This section reports mean nearest-neighbour distance, Debye temperature, bulk modulus and longitudinal speed of sound of 11 crystals that contain iron, computed with PET-OMat-S in UPET.

```
crystal     structure  mean nearest-neighbour distance (Å)  elastic Debye temperature (K)  bulk modulus (GPa)  longitudinal speed of sound (km/s)
FeRuSb4      P2_12_12                                2.588                         338.83               100.8                                4.75
MnFe2CoPt2     P4/mmm                                2.580                         326.58               180.8                                4.64
TaAlFe2       Heusler                                2.556                         520.54               220.7                                6.29
Fe2Co3Au3        P4mm                                2.553                         268.01               150.8                                4.06
V2FePd         P4/mmm                                2.530                         390.83               195.5                                5.76
MnFeNi9Pt        P3m1                                2.498                         438.19               189.7                                5.54
Fe2Ni3           C2/m                                2.483                         437.10               157.5                                5.46
VAlFe2        Heusler                                2.469                         647.86               215.5                                7.62
MnFe3            P2/m                                2.435                         464.47               171.6                                5.82
Fe2CoNi          P2/m                                2.434                         410.70               180.7                                5.63
MnFe2Co3P3       Amm2                                2.220                         547.95               199.4                                6.73
```

In general, the longitudinal speed of sound is higher where the bulk modulus is higher. The relation is a tendency, not a rule. The tendency does not hold for MnFeNi9Pt compared with MnFe3. With a higher bulk modulus (189.7 GPa, against 171.6 GPa for MnFe3), MnFeNi9Pt has a lower longitudinal speed of sound, 5.54 km/s against 5.82 km/s. A further exception is MnFe2CoPt2. Its bulk modulus is higher than that of Fe2Ni3 (180.8 GPa against 157.5 GPa), yet its longitudinal speed of sound is lower (4.64 km/s against 5.46 km/s).

It is not shown here that all of these crystals are obtainable. Several may exist only on paper.